The volume per atom and density given here for 9 crystals that contain niobium come from MEAM calculations in LAMMPS 22 Jul 2025. Mean atomic masses follow from the formulas, not from the calculations.

| crystal | structure | volume per atom (Å³) | mean atomic mass (u) | density (g/cm³) |
|---|---|---|---|---|
| NbC | P6_3/mmc | 11.946 | 52 | 7.292 |
| NbC | rock salt | 11.852 | 52 | 7.350 |
| Nb4C3 | R3m | 12.940 | 58 | 7.473 |
| Nb4C3 | R-3m | 12.897 | 58 | 7.498 |
| NbFe3 | Fm-3m | 13.089 | 65 | 8.260 |
| NbFe2 | P6_3/mmc | 13.641 | 68 | 8.302 |
| Nb6Fe7 | R-3m | 14.431 | 73 | 8.394 |
| NbFe | CsCl type | 14.624 | 74 | 8.445 |
| Nb3Fe | Fm-3m | 16.095 | 84 | 8.629 |

As a rule, the mean atomic mass is higher where the volume per atom is larger. The volume per atom averages 12.409 Å³ among the 4 crystals that contain carbon and 14.376 Å³ among the others.